# Density and volume per atom for a set of crystals of space group P-43m: calculated values

Calculations with PBEsol in GPAW were carried out for 10 crystals of space group P-43m. The table gives the resulting density and volume per atom. The column for mean atomic mass is computed from the formula of each crystal and is independent of the method used.

| crystal | density (g/cm³) | mean atomic mass (u) | volume per atom (Å³) |
|---|---|---|---|
| In4AsP3 | 5.0 | 78.4 | 25.95 |
| In4SbP3 | 5.1 | 84.2 | 27.36 |
| LiAg3I4 | 5.2 | 104.8 | 33.41 |
| Zn4Se3O | 5.5 | 64.3 | 19.26 |
| In4BiP3 | 5.6 | 95.1 | 28.01 |
| Zn4Te3O | 6.0 | 82.5 | 22.92 |
| TaAg3Se4 | 6.0 | 102.6 | 28.48 |
| Cd4SO3 | 6.2 | 66.2 | 17.87 |
| ZrSn3C4 | 6.4 | 61.9 | 15.99 |
| Au4AsF | 10.2 | 147.0 | 23.83 |

In general, the volume per atom is larger where the mean atomic mass is higher, with some exceptions. The tendency does not hold for Au4AsF and In4BiP3: with 147.0 u the mean atomic mass of Au4AsF is higher than the 95.1 u of In4BiP3, while the volume per atom of Au4AsF, 23.83 Å³, is smaller than that of In4BiP3, 28.01 Å³.

The largest volume per atom in the table belongs to LiAg3I4 (33.41 Å³), the smallest to ZrSn3C4 (15.99 Å³). For the 3 crystals that contain oxygen, the volume per atom averages 20.02 Å³. The corresponding figure for the other crystals is 26.15 Å³.